## Calculated values: work function and density of states near the Fermi level of films with (110) faces

We calculated the work function and density of states near the Fermi level of 6 films with (110) faces with PBE+D3 in CP2K. The table collects the results. Prior to these calculations, the structures were relaxed with PBE.

| crystal | crystal structure | film | work function (eV) | DOS within 0.2 eV of the Fermi level (states/eV per atom) |
|---|---|---|---|---|
| In(110) | bcc | 8.1 Å | 3.91 | 0.5 |
| SrSi2(110) | I4_1/amd | 7.9 Å | 3.50 | 0.5 |
| KTl2Bi(110) | Heusler | 8.6 Å | 3.06 | 0.4 |
| Cu(110) | fcc | 19.3 Å | 4.29 | 0.3 |
| MgAlAg2(110) | Heusler | 4.6 Å | 4.10 | 0.3 |
| LaB6(110) | Pm-3m | 14.7 Å | 5.04 | 0.2 |

As a tendency, a lower density of states near the Fermi level is found together with a larger work function. Against this tendency, In(110) has a larger work function than KTl2Bi(110) (3.91 eV and 3.06 eV) and still a higher density of states near the Fermi level (0.5 states/eV per atom and 0.4 states/eV per atom).